This table lists the degree of spin polarisation near the Fermi level, density of states near the Fermi level, formation energy and maximum atomic spin moment of 9 crystals that contain manganese. We calculate all values with PBE in the unnamed plane-wave code.

| crystal | structure | degree of spin polarisation (%) | DOS within 0.2 eV of the Fermi level (states/eV per atom) | formation energy (eV/atom) | max. spin moment of an atom (μB) |
|---|---|---|---|---|---|
| Hf2Ta3MnSb2 | Pm | 15.12 | 0.715 | -0.06 | 1.999 |
| MnFeGe4 | I422 | 26.50 | 0.555 | -0.06 | 1.534 |
| Mn2AlP | P2_1 | 35.32 | 0.557 | -0.42 | 1.239 |
| Mn2AlSb | P2_1 | 42.50 | 0.511 | -0.01 | 2.346 |
| MnFe7N2 | P4/mmm | 42.67 | 0.970 | -0.02 | 3.608 |
| Mn3TeS2 | P3m1 | 53.79 | 0.460 | -0.31 | 4.202 |
| MnFe2Ni5 | Pmmm | 54.97 | 0.886 | -0.04 | 3.158 |
| MnCrO4 | Cmmm | 77.90 | 0.304 | -1.78 | 2.206 |
| MnRuO3 | R3c | 96.13 | 0.399 | -1.19 | 3.005 |

The table's highest density of states near the Fermi level belongs to MnFe7N2 (0.970 states/eV per atom), its lowest to MnCrO4 (0.304 states/eV per atom). In most cases, a crystal whose formation energy is higher also has a higher density of states near the Fermi level.

Mn2AlSb and Hf2Ta3MnSb2 run against this tendency: Mn2AlSb has the higher formation energy (-0.01 eV/atom against -0.06 eV/atom), yet its density of states near the Fermi level is lower (0.511 states/eV per atom against 0.715 states/eV per atom). The mean density of states near the Fermi level is 0.804 states/eV per atom among the 3 crystals that contain iron and 0.491 states/eV per atom among the others.